Comparison of point defects in crystals that contain aluminium by distance to the site's neighbours, change in volume per atom and density of states near the Fermi level

Calculated values of distance to the site's neighbours, change in volume per atom and density of states near the Fermi level for 11 point defects in crystals that contain aluminium are collected in the table. All calculations used r2SCAN and were run in VASP.

```
crystal  crystal structure                      defect  mean distance to neighbours (Å)  change in volume (%)  DOS within 0.4 eV of the Fermi level (states/eV per atom)
AlRu             CsCl type                    6.25% Gd                           2.8143                  3.51                                                      0.687
LuAl3             P6_3/mmc  Cd-doped, cell of 24 atoms                           2.9865                  1.19                                                      0.341
Al4RuMo               Cmmm  Cd-doped, cell of 36 atoms                           2.9213                  1.19                                                      0.765
Al5Ag                 C2/m  Cd-doped, cell of 36 atoms                           2.8933                  0.89                                                      0.348
AlNi             CsCl type                    12.5% Ga                           2.4837                  0.24                                                      0.435
Al3Pt2               P-3m1  Ge-doped, cell of 30 atoms                           2.8205                  0.20                                                      0.172
Al13Os4               C2/m                    3.85% Ga                           2.7448                  0.05                                                      0.229
Al2Cu            CdI2 type                    5.56% Zn                           2.7388                 -0.31                                                      0.259
Ti2AlC            P6_3/mmc                    12.5% Ge                           2.9492                 -0.55                                                      0.353
AlGaAsN               P3m1                       25% C                           1.9210                 -0.59                                                      0.147
ZrAl3               I4/mmm                      25% Ta                           2.8577                 -2.54                                                      0.258
```

At the top of the density of states near the Fermi level scale stands Cd-doped Al4RuMo with 0.765 states/eV per atom, at the bottom AlGaAsN with 25% C with 0.147 states/eV per atom. Crystals with a higher density of states near the Fermi level tend to have a larger change in volume per atom as well. Ti2AlC with 12.5% Ge is an exception: its density of states near the Fermi level is higher than that of Ge-doped Al3Pt2 (0.353 states/eV per atom against 0.172 states/eV per atom), yet its change in volume per atom is smaller (-0.55 % against 0.20 %).